With PBEsol in VASP, the distance to the site's neighbours and change in volume per atom were calculated for 8 point defects in crystals that contain copper. The table collects the results.

```
crystal    crystal structure                      defect  mean distance to neighbours (Å)  change in volume (%)
Cs2CuF6                Fm-3m                     16.7% O                             1.77                -1.487
Al4CuRu                 I422  Si-doped, cell of 24 atoms                             2.94                -0.931
YCuAs2                P4/nmm  Zn-doped, cell of 32 atoms                             2.88                -0.159
Al4Cu                 I4/mmm                       5% Ge                             2.78                 0.602
NbCuO3                  R-3c  Zr-doped, cell of 40 atoms                             2.09                 0.971
AlInCu2O4              P-6m2                     12.5% N                             1.96                 0.976
Cu2Sb                 P4/nmm  Bi-doped, cell of 24 atoms                             2.81                 1.142
CuAg                  P4/nmm                    6.25% Cd                             2.74                 1.882
```

In this table, distance to the site's neighbours and change in volume per atom show no clear relation. The largest change in volume per atom in the table belongs to CuAg with 6.25% Cd, at 1.882 %, and the smallest to Cs2CuF6 with 16.7% O, at -1.487 %.